Calculations with r2SCAN+D3(BJ) in GPAW 26.7.0 give the formation energy and density shown here. The set holds 14 crystals that contain tungsten.

| crystal | formation energy (eV/atom) | density (g/cm³) |
|---|---|---|
| WMoTe2Se2 (Pmn2_1) | −0.3873 | 8.27 |
| ReWS4 (P2_1/m) | −0.7440 | 7.57 |
| TiW3SeS7 (P3m1) | −1.0551 | 6.77 |
| WMoSe2S2 (P3m1) | −0.8656 | 7.27 |
| NbW2MoS8 (P3m1) | −1.0834 | 6.17 |
| W3MoSeS7 (P3m1) | −0.9832 | 7.22 |
| HfWSe4 (Cm) | −0.8864 | 8.40 |
| WSe2 (P6_3/mmc) | −0.6294 | 9.24 |
| ReWMo2P4I4 (Pm) | −0.0206 | 7.33 |
| TaWS4 (P-3m1) | −1.1315 | 7.30 |
| Ta2WMoS8 (Pmm2) | −1.1485 | 6.65 |
| NbW3Se8 (Pm) | −0.6108 | 8.42 |
| NbW3Se8 (Pmm2) | −0.7129 | 8.50 |
| ReWMoS6 (Cm) | −0.8388 | 6.82 |

- WSe2 has the highest density in the table, at 9.24 g/cm³. NbW2MoS8 has the lowest density, at 6.17 g/cm³.
- As a rule, a higher density goes with a higher formation energy. Some crystals may not follow it.
- NbW3Se8 (Pmm2) goes against this. Its density is higher than that of ReWMo2P4I4, 8.50 g/cm³ against 7.33 g/cm³. Yet its formation energy is lower: −0.7129 eV/atom against −0.0206 eV/atom.
- Of the crystals listed, 8 contain sulfur. On average their density is 6.97 g/cm³, against 8.36 g/cm³ for the rest.
- W3MoSeS7 and ReWMo2P4I4 have nearly the same density, 7.22 g/cm³ and 7.33 g/cm³. Their formation energy differs clearly: −0.9832 eV/atom against −0.0206 eV/atom.